This table gathers calculated ionisation energy and minimum direct gap for 19 films that contain gallium. The calculations were done in VASP with LDA. Before these calculations, the structures were relaxed with a different method, PBE.

<table>
<tr><th>crystal</th><th>crystal structure</th><th>film</th><th>ionisation energy (eV)</th><th>minimum direct gap (eV)</th></tr>
<tr><td>AlGaO3(100)</td><td>C2/m</td><td>17.9 Å</td><td>7.43</td><td>3.06</td></tr>
<tr><td>GaAs(110)</td><td>zinc blende</td><td>4.1 Å</td><td>5.44</td><td>1.63</td></tr>
<tr><td>CaAl2GaAs(11-20)</td><td>P3m1</td><td>4.2 Å</td><td>4.44</td><td>0.71</td></tr>
<tr><td>GaInN2(010)</td><td>Pmc2_1</td><td>11.8 Å</td><td>5.46</td><td>0.46</td></tr>
<tr><td>Al3GaInAs5(11-20)</td><td>R3m</td><td>6.2 Å</td><td>5.42</td><td>0.46</td></tr>
<tr><td>ScGaO3(001)</td><td>C2/m</td><td>11.7 Å</td><td>6.95</td><td>2.36</td></tr>
<tr><td>GaSb(110)</td><td>zinc blende</td><td>4.4 Å</td><td>5.05</td><td>1.21</td></tr>
<tr><td>LiGaSe2(11-20)</td><td>R3m</td><td>8.1 Å</td><td>5.95</td><td>1.20</td></tr>
<tr><td>GaAlAs2(11-20)</td><td>R3m</td><td>6.1 Å</td><td>5.41</td><td>0.49</td></tr>
<tr><td>AlGaSbAs(11-20)</td><td>P3m1</td><td>6.3 Å</td><td>5.27</td><td>0.88</td></tr>
<tr><td>GaAlN2(11-20)</td><td>P3m1</td><td>4.8 Å</td><td>5.76</td><td>1.46</td></tr>
<tr><td>Al3Ga2SbAs4(11-20)</td><td>R3m</td><td>8.3 Å</td><td>5.27</td><td>1.26</td></tr>
<tr><td>Ga2Ag2TeS3(110)</td><td>–</td><td>8 Å, Te at the surface</td><td>5.76</td><td>1.56</td></tr>
<tr><td>Ga2O3(100)</td><td>C2/m</td><td>12.1 Å</td><td>7.39</td><td>1.91</td></tr>
<tr><td>AgGaS2(110)</td><td>–</td><td>8 Å, S at the surface</td><td>6.19</td><td>1.60</td></tr>
<tr><td>GaN(10-10)</td><td>wurtzite</td><td>5.6 Å</td><td>6.04</td><td>1.89</td></tr>
<tr><td>GaInSbAs(11-20)</td><td>P3m1</td><td>8.7 Å</td><td>5.09</td><td>0.85</td></tr>
<tr><td>GaP(110)</td><td>zinc blende</td><td>5.8 Å</td><td>5.61</td><td>0.82</td></tr>
<tr><td>GaIn2SbAs2(11-20)</td><td>P3m1</td><td>8.8 Å</td><td>5.00</td><td>0.69</td></tr>
</table>

As a rule of thumb for this table, the minimum direct gap is larger in crystals whose ionisation energy is higher. GaInN2(010) and GaSb(110) go against this. Although GaInN2(010) has the higher ionisation energy of the two, 5.46 eV against 5.05 eV, its minimum direct gap is smaller, 0.46 eV against 1.21 eV.

The tendency does not hold for LiGaSe2(11-20) and GaAs(110) either. The ionisation energy is higher for LiGaSe2(11-20) (5.95 eV) than for GaAs(110) (5.44 eV), but the minimum direct gap of LiGaSe2(11-20) is smaller, 1.20 eV as opposed to 1.63 eV. Taking only the 3 crystals that contain oxygen, we get a mean minimum direct gap of 2.44 eV. The other crystals give 1.07 eV.